## Calculated values for crystals that contain cobalt, mean nearest-neighbour distance, Young's modulus and bulk modulus

Using MACE-MPA-0 in MACE 0.3.16, we computed the mean nearest-neighbour distance, Young's modulus and bulk modulus of 14 crystals that contain cobalt. The table summarizes what came out.

| crystal | structure | mean nearest-neighbour distance (Å) | Young's modulus (GPa) | bulk modulus (GPa) |
|---|---|---|---|---|
| CoAuPb4 | I422 | 2.98 | 39 | 60.4 |
| CrCoTeSe | P3m1 | 2.60 | 70 | 75.0 |
| CoNi2SiGe5 | Imm2 | 2.43 | 110 | 125.7 |
| HfAl8Co4 | I4/mmm | 2.52 | 210 | 139.6 |
| CoPd2Si6 | Immm | 2.37 | 55 | 143.7 |
| Co4Ag3Pd | R-3m | 2.71 | 151 | 144.9 |
| MnCoP | P-62m | 2.25 | 243 | 146.9 |
| CoNiPd | P-6m2 | 2.46 | 187 | 171.4 |
| Ta3CoPd2Ge3 | Amm2 | 2.50 | 194 | 189.6 |
| FeCoPt | Imm2 | 2.60 | 212 | 201.8 |
| Fe2CoPt | Cmmm | 2.61 | 217 | 208.2 |
| GaFeCo2 | Heusler | 2.48 | 248 | 209.7 |
| Fe2Co3Pt3 | P4mm | 2.56 | 246 | 219.2 |
| Nb3Co3Ni5 | Cm | 2.56 | 255 | 223.7 |

The bulk modulus spans a range from 60.4 GPa for CoAuPb4 up to 223.7 GPa for Nb3Co3Ni5. Sorting by bulk modulus and by Young's modulus gives broadly similar orders, since crystals with a higher bulk modulus tend to have a higher Young's modulus.

CoPd2Si6 and CoNi2SiGe5 go against this tendency. The bulk modulus of CoPd2Si6 (143.7 GPa) is higher than that of CoNi2SiGe5 (125.7 GPa), yet its Young's modulus (55 GPa) is lower than the Young's modulus of CoNi2SiGe5 (110 GPa). Co4Ag3Pd and HfAl8Co4 are a further exception. The bulk modulus is higher for Co4Ag3Pd (144.9 GPa) than for HfAl8Co4 (139.6 GPa), but the Young's modulus does not follow, since 151 GPa for Co4Ag3Pd is lower than 210 GPa for HfAl8Co4. With almost equal bulk modulus, 143.7 GPa for CoPd2Si6 and 144.9 GPa for Co4Ag3Pd, the two crystals still differ clearly in Young's modulus, at 55 GPa and 151 GPa.